Density of states near the Fermi level and formation energy, calculated for crystals that contain niobium

For 9 crystals that contain niobium, density of states near the Fermi level and formation energy were calculated with r2SCAN in the unnamed code, and the table gives the results.

<table>
<tr><th>crystal</th><th>structure</th><th>DOS within 0.2 eV of the Fermi level (states/eV per atom)</th><th>formation energy (eV/atom)</th></tr>
<tr><td>Ti2NbPbO6</td><td>P4/mmm</td><td>0.30</td><td>-2.31</td></tr>
<tr><td>Nb4AlSiN2</td><td>P-6m2</td><td>0.38</td><td>-0.78</td></tr>
<tr><td>Hf2Nb4C3</td><td>C2/m</td><td>0.57</td><td>-0.66</td></tr>
<tr><td>TaNbRuC</td><td>P-6m2</td><td>0.58</td><td>-0.46</td></tr>
<tr><td>NbPt</td><td>NiAs type</td><td>0.91</td><td>-0.24</td></tr>
<tr><td>Nb7Ru</td><td>I4/mmm</td><td>0.80</td><td>-0.15</td></tr>
<tr><td>LiZrNbAu</td><td>Pmm2</td><td>0.74</td><td>-0.03</td></tr>
<tr><td>LiZrNbCu</td><td>Pmm2</td><td>0.71</td><td>0.22</td></tr>
<tr><td>LiZrNbAg</td><td>Pmm2</td><td>0.86</td><td>0.23</td></tr>
</table>

Where the formation energy is higher, the density of states near the Fermi level is mostly higher too. An exception is LiZrNbCu. Its formation energy, 0.22 eV/atom, is higher than that of NbPt, -0.24 eV/atom, but its density of states near the Fermi level, 0.71 states/eV per atom, is lower than the 0.91 states/eV per atom of NbPt. The density of states near the Fermi level shows no steady trend along LiZrNbCu 0.71 states/eV per atom, LiZrNbAg 0.86 states/eV per atom, LiZrNbAu 0.74 states/eV per atom, where a single element is replaced by the next one down its group. At the ends of the density of states near the Fermi level range stand Ti2NbPbO6, with 0.30 states/eV per atom, and NbPt, with 0.91 states/eV per atom. Mean density of states near the Fermi level: 0.77 states/eV per atom for the 3 crystals that contain zirconium, 0.59 states/eV per atom for the others.